## Calculated formation energy and band gap of crystals of space group P2_1/m that contain sulfur

The table below lists the formation energy and band gap of 6 crystals of space group P2_1/m that contain sulfur. All values were calculated with r2SCAN+rVV10 in VASP 6.6.1.

<table>
<tr><th>crystal</th><th>formation energy (eV/atom)</th><th>band gap (eV)</th></tr>
<tr><td>W2Se3S</td><td>-0.691</td><td>1.1</td></tr>
<tr><td>GeSnSeS</td><td>-0.382</td><td>1.0</td></tr>
<tr><td>Mo2SeS3</td><td>-0.978</td><td>0.9</td></tr>
<tr><td>CrCoS2Br2</td><td>-0.892</td><td>0.4</td></tr>
<tr><td>Sn3Se3S</td><td>-0.455</td><td>0.0</td></tr>
<tr><td>ReWTeS3</td><td>-0.508</td><td>0.0</td></tr>
</table>

For this set of crystals, the band gap does not follow the formation energy in any obvious way.